This table collects calculated minimum direct gap and mean nearest-neighbour distance for 18 crystals that contain oxygen, obtained with LDA+U in SIESTA 5.4.2. The column for mean atomic mass follows from the formula of each crystal and does not depend on the calculations.

| crystal | structure | minimum direct gap (eV) | mean nearest-neighbour distance (Å) | mean atomic mass (u) |
|---|---|---|---|---|
| HfSiO4 | P6_3mc | 5.349 | 1.67 | 45.1 |
| SiGeSn2O8 | Cmm2 | 1.194 | 1.87 | 38.8 |
| TiSiSn2O8 | P-1 | 2.199 | 1.87 | 36.8 |
| Ta3VN4O4 | Cm | 1.626 | 1.88 | 59.5 |
| TiZnO3 | R-3 | 3.270 | 1.91 | 32.2 |
| CuBiO2 | Immm | 0.692 | 1.91 | 76.1 |
| TiGeSn2O8 | P-1 | 1.998 | 1.94 | 40.5 |
| BaCu2O2 | I4_1/amd | 1.748 | 1.97 | 59.3 |
| HfZnO3 | R-3 | 4.457 | 2.01 | 58.4 |
| HfMn2SnO6 | R3 | 2.124 | 2.04 | 50.3 |
| Ca3TiO5 | I4/mcm | 2.864 | 2.05 | 27.6 |
| Li2TiPbO4 | I-4m2 | 1.284 | 2.06 | 41.6 |
| KCuO | I4/mmm | 1.776 | 2.08 | 39.5 |
| Sr2TiSnO6 | I4/m | 3.054 | 2.08 | 43.8 |
| SrCaTiSnO6 | Pmmm | 3.363 | 2.11 | 39.0 |
| ZrTiPb2O6 | P4/mmm | 1.967 | 2.13 | 64.9 |
| Sr2ZrSnO6 | I4/m | 3.991 | 2.16 | 48.1 |
| Ba2ZrTiO6 | Fm-3m | 2.545 | 2.16 | 51.0 |

The minimum direct gap of HfSiO4, 5.349 eV, is the largest value in the table, and that of CuBiO2, 0.692 eV, is the smallest. No clear connection between the mean atomic mass and the minimum direct gap can be seen in this table. A similar mean atomic mass does not mean a similar minimum direct gap here: SiGeSn2O8 and SrCaTiSnO6 have 38.8 u and 39.0 u, but 1.194 eV and 3.363 eV. For the 3 crystals that contain hafnium, the mean minimum direct gap comes to 3.977 eV. The remaining crystals have a mean of 2.238 eV.